The table lists density, mean nearest-neighbour distance and formation energy for 11 crystals of space group Pm, calculated with rev-vdW-DF2 in VASP 6.6.1.

| crystal | density (g/cm³) | mean nearest-neighbour distance (Å) | formation energy (eV/atom) |
|---|---|---|---|
| Hf2W2Te5S3 | 8.379 | 2.6517 | −0.5836 |
| PtMoTe2Se2 | 8.271 | 2.5818 | −0.1862 |
| Pb4TeSe2S | 7.834 | 2.9717 | −0.5154 |
| WMoTeS3 | 6.972 | 2.4601 | −0.7636 |
| Bi2Sb2Te5Se | 6.958 | 2.9861 | −0.1961 |
| Mo2TeSe2S | 6.714 | 2.5303 | −0.6418 |
| ZrPtSe2S2 | 6.456 | 2.4828 | −0.9104 |
| CdSnSeS | 5.865 | 2.7348 | −0.5127 |
| Sn4TeSe2S | 5.827 | 2.7628 | −0.4378 |
| Sc2Ge2Sb2Te3Se5 | 5.571 | 2.7393 | −0.6655 |
| Mo3TeO12 | 5.026 | 1.8034 | −1.7114 |

A larger mean nearest-neighbour distance mostly goes with a higher formation energy in this table. Pb4TeSe2S and PtMoTe2Se2 do not follow this tendency. Pb4TeSe2S has the larger mean nearest-neighbour distance (2.9717 Å against 2.5818 Å), but its formation energy is lower (−0.5154 eV/atom against −0.1862 eV/atom). PtMoTe2Se2 has the highest formation energy, at −0.1862 eV/atom. Mo3TeO12 has the lowest, at −1.7114 eV/atom. The 8 crystals that contain selenium have a mean formation energy of −0.5082 eV/atom. For the others the mean is −1.0195 eV/atom.

The results do not address whether each crystal can be made. Not all of them have been made, and some exist only on paper.